### Calculated ionisation energy, minimum direct gap and electron affinity of films with (10-10) faces

This table contains ionisation energy, minimum direct gap and electron affinity of 9 films with (10-10) faces, computed at the PBE+D3(BJ) level with VASP. Structural relaxation had been carried out separately, with PBE, prior to these calculations.

| crystal | crystal structure | film | ionisation energy (eV) | minimum direct gap (eV) | electron affinity (eV) |
|---|---|---|---|---|---|
| SiC(10-10) | wurtzite | 16.1 Å, H-capped | 4.93 | 2.88 | 2.4 |
| AlN(10-10) | P6_3/mmc | 5.7 Å | 5.06 | 1.80 | 3.3 |
| MgZnO2(10-10) | R-3m | 4.4 Å | 4.12 | 0.87 | 3.3 |
| AlAs(10-10) | wurtzite | 10.5 Å | 5.34 | 1.66 | 3.8 |
| CdS(10-10) | wurtzite | 3.6 Å | 5.80 | 1.97 | 3.8 |
| GaP(10-10) | wurtzite | 13.5 Å | 5.23 | 1.50 | 3.9 |
| GaN(10-10) | wurtzite | 5.6 Å | 5.71 | 1.91 | 3.9 |
| Si5SnC6(10-10) | P31m | 14.3 Å | 5.86 | 2.09 | 4.1 |
| ZnO(10-10) | wurtzite | 5.7 Å | 5.84 | 1.30 | 4.5 |

In general, the ionisation energy is higher where the electron affinity is larger. An exception is seen for GaP(10-10) and CdS(10-10): GaP(10-10) has the larger electron affinity of the two (3.9 eV against 3.8 eV), yet its ionisation energy is lower (5.23 eV against 5.80 eV). Of the listed crystals, ZnO(10-10) has the largest electron affinity, at 4.5 eV, and SiC(10-10) the smallest, at 2.4 eV.